# Tin-doped crystals that contain tellurium: substitution energy, distance to the site's neighbours and change in volume per atom

This table covers 7 tin-doped crystals that contain tellurium. For each one it gives the substitution energy, distance to the site's neighbours and change in volume per atom. We calculated these with PBEsol, using VASP.

```
crystal,crystal structure,defect,substitution energy (eV),mean distance to neighbours (Å),change in volume (%)
Sb2Te3,C2/m,"Sn-doped, cell of 30 atoms",-0.31,3.1125,0.02
NbSbTe4,P2/m,"Sn-doped, cell of 24 atoms",0.49,2.9710,1.72
GaInTe2,R-3m,"Sn-doped, cell of 28 atoms",0.02,3.0596,1.75
AlInTe3,R-3,"Sn-doped, cell of 30 atoms",0.90,2.9697,1.85
LiGaTe2,R3m,"Sn-doped, cell of 28 atoms",0.56,2.9365,2.14
NaLiGeTeO6,R3,"Sn-doped, cell of 40 atoms",0.36,2.0701,2.15
Sc2Sb2Te5Se,Cm,"Sn-doped, cell of 30 atoms",2.67,3.2851,3.66
```

In the table, the substitution energy ranges from −0.31 eV for Sn-doped Sb2Te3 to 2.67 eV for Sn-doped Sc2Sb2Te5Se. So Sn-doped Sc2Sb2Te5Se has the highest substitution energy and Sn-doped Sb2Te3 the lowest substitution energy. Crystals with a higher substitution energy mostly have a larger change in volume per atom as well. This is a trend, not a strict rule. Compare Sn-doped AlInTe3 with Sn-doped NaLiGeTeO6. The substitution energy is higher for Sn-doped AlInTe3 (0.90 eV) than for Sn-doped NaLiGeTeO6 (0.36 eV). But the change in volume per atom of Sn-doped AlInTe3 (1.85 %) is smaller than that of Sn-doped NaLiGeTeO6 (2.15 %).